Crystals of space group R-3m: volume per atom and density of states near the Fermi level

The table below lists the volume per atom and density of states near the Fermi level of 16 crystals of space group R-3m, as calculated with PBEsol in Quantum ESPRESSO 7.5. The mean atomic mass given in the table is derived from the composition rather than from the calculations.

\begin{tabular}{lrrr}
\hline
crystal & volume per atom (Å³) & DOS within 0.2 eV of the Fermi level (states/eV per atom) & mean atomic mass (u) \\
\hline
Fe3Co2O5 & 9.4 & 0.861 & 37 \\
V2N & 10.3 & 0.809 & 39 \\
Zr5C2N3 & 12.2 & 0.238 & 52 \\
ZrNb3C4 & 11.4 & 0.323 & 52 \\
Zr2CO & 12.3 & 0.298 & 53 \\
TaAlC2 & 10.3 & 0.159 & 58 \\
CoNi3 & 10.4 & 1.229 & 59 \\
GaInP2 & 18.3 & 0.531 & 62 \\
Zr2Hf2NbN5 & 11.4 & 0.310 & 70 \\
Hf4VC5 & 11.5 & 0.286 & 82 \\
Hf5C2N3 & 11.7 & 0.220 & 96 \\
Hf5Al2C3 & 15.5 & 0.240 & 98 \\
Ta5Al2C3 & 13.5 & 0.199 & 99 \\
TiTa & 17.5 & 1.508 & 114 \\
Rh3Pb2Se2 & 19.4 & 0.468 & 126 \\
Ag3Au & 16.7 & 0.267 & 130 \\
\hline
\end{tabular}

The volume per atom ranges from 9.4 Å³ for Fe3Co2O5 to 19.4 Å³ for Rh3Pb2Se2. A larger volume per atom is usually accompanied by a higher mean atomic mass in this table. An exception is Zr2CO compared with Zr2Hf2NbN5. Its volume per atom is larger: 12.3 Å³ versus 11.4 Å³. Its mean atomic mass is lower: 53 u versus 70 u.